Computed band gaps of selected crystals that contain oxygen

This table holds calculated band gaps for 16 crystals that contain oxygen. The calculations used PBE+SOC as implemented in GPAW 26.7.0. The structures used here were first relaxed with PBE. The column of mean atomic mass comes from the chemical formula alone.

```
crystal           structure  band gap (eV)  mean atomic mass (u)
HfO2               P4_2/mnm            3.9                 70.16
La2O3                 P-3m1            3.8                 65.16
BaSnO3     cubic perovskite            0.4                 60.81
BaZrO3     cubic perovskite            3.1                 55.31
SnO2                  Fd-3m            1.4                 50.24
BaTiO3                 P4mm            1.8                 46.64
SrZrO3     cubic perovskite            3.3                 45.37
Y2O3                  P-3m1            4.2                 45.16
Na2TaNbO6               R-3            2.2                 41.58
ZrO2               P4_2/mnm            3.5                 41.07
Sr2ZrTiO6             Fm-3m            2.4                 41.03
NaSbO3                  R-3            2.7                 38.55
GeO2                  Fd-3m            2.5                 34.88
TiO2               I4_1/amd            2.1                 26.62
TiO2               P4_2/mnm            1.9                 26.62
SiO2                  Fd-3m            5.4                 20.03
```

No clear relation between the band gap and the mean atomic mass is seen in this table. The 3 crystals that contain barium have a mean band gap of 1.8 eV, the others one of 3.0 eV.